Calculated layer spacing, energy above the bulk and mean nearest-neighbour distance of sheets that contain selenium

The calculations used PET-MAD-S 1.6+D3(BJ) as implemented in UPET 0.3.1. They were carried out for 17 sheets that contain selenium. The table gives the resulting layer spacing, energy above the bulk and mean nearest-neighbour distance.

```
crystal,form,layer spacing (Å),energy above the bulk (J/m²),mean nearest-neighbour distance (Å)
AlIn3Se4,2 layers,5.02,0.374,2.538
AlAuSe2,4 layers,5.67,0.399,2.420
Sn3SeS5,2 layers,5.99,0.314,2.580
Zr2HfSe6,4 layers,6.15,0.342,2.670
SnSe2,2 layers,6.19,0.312,2.711
W2Mo2Se3S5,2 layers,6.32,0.508,2.430
WMoSe4,3 layers,6.59,0.469,2.522
WSe2,4 layers,6.62,0.451,2.529
Ga2SeS,3 layers,7.86,0.305,2.394
AlGa2In3Se3S3,3 layers,8.08,0.310,2.480
ZnPbSe2,2 layers,8.11,0.287,2.576
GaInTeSe,3 layers,8.42,0.302,2.633
BiSb3Te3Se3,2 layers,10.03,0.341,2.856
ScSbTe2Se,3 layers,10.05,0.470,2.840
Bi2Te2Se,2 layers,10.21,0.358,3.012
BiSb3Te5Se,2 layers,10.41,0.349,2.984
GeSnBi4Se8,2 layers,13.41,0.372,2.817
```

No crystal in the table exceeds the energy above the bulk of W2Mo2Se3S5, which is 0.508 J/m². None falls below that of ZnPbSe2, which is 0.287 J/m². In this table, the layer spacing does not follow the energy above the bulk in any clear way. Zr2HfSe6 and BiSb3Te3Se3 are close in energy above the bulk, with 0.342 J/m² and 0.341 J/m². They are far apart in layer spacing, with 6.15 Å and 10.03 Å.